**Calculated surface energy and mean nearest-neighbour distance of films that contain sulfur**

Every value in the table below is a calculated one: MACE was used with MACE-MPA-0 to obtain the surface energy and mean nearest-neighbour distance of 11 films that contain sulfur.

| crystal | crystal structure | film | surface energy (J/m²) | mean nearest-neighbour distance (Å) |
|---|---|---|---|---|
| Zn4SeS3(010) | Cm | 7.8 Å | 0.39 | 2.32 |
| Zn4CdTeS4(010) | R3m | 8.0 Å | 0.23 | 2.37 |
| CaCu2S2(11-20) | P-3m1 | 3.8 Å | 0.45 | 2.37 |
| MgZnSeS(11-20) | R3m | 8.0 Å | 0.39 | 2.39 |
| VTl2CS(11-20) | P-6m2 | 6.9 Å | 0.25 | 2.39 |
| CdS(11-20) | wurtzite | 10.5 Å | 0.29 | 2.53 |
| SrSnS3(010) | Pnma | 5.8 Å | 0.34 | 2.55 |
| La4S5O(010) | Cm | 6.4 Å | 0.68 | 2.61 |
| LaYS3(11-20) | P3m1 | 4.5 Å | 0.49 | 2.64 |
| PbSnS2(10-10) | R-3m | 6.0 Å | 0.27 | 2.67 |
| CdPbTeS(11-20) | R3m | 8.4 Å | 0.11 | 2.70 |

We looked for a connection between mean nearest-neighbour distance and surface energy in these data but found none that is clear.